Computed lattice parameter a and formation energy for a set of crystals of space group R3m that contain carbon

This table lists 14 crystals of space group R3m that contain carbon together with their lattice parameter a and formation energy, each computed with WC as implemented in SIESTA 5.4.2.

| crystal | a (Å) | formation energy (eV/atom) |
|---|---|---|
| GePb2C | 4.10 | 1.04 |
| SiPb2C | 4.07 | 1.13 |
| GeSn2C | 3.95 | 0.66 |
| SiGePbC | 3.85 | 0.61 |
| SnGeSiC | 3.76 | 0.39 |
| Si9C | 3.72 | 0.19 |
| ZrSiGeC | 3.70 | 0.00 |
| Si4Ge2SnC3 | 3.49 | 0.36 |
| NbSiGeC | 3.46 | 0.31 |
| TaSiGeC | 3.45 | 0.31 |
| Si2GeC | 3.39 | 0.34 |
| SiC | 3.10 | −0.26 |
| HfVCN | 3.09 | −1.25 |
| TiWCN | 3.04 | −0.93 |

- A larger lattice parameter a is, for the most part, accompanied by a higher formation energy.
- One exception is ZrSiGeC relative to Si2GeC. The lattice parameter a is 3.70 Å for ZrSiGeC and 3.39 Å for Si2GeC, but the formation energy of ZrSiGeC, 0.00 eV/atom, is lower than the 0.34 eV/atom of Si2GeC.
- The formation energy is highest for SiPb2C, at 1.13 eV/atom, and lowest for HfVCN, at −1.25 eV/atom.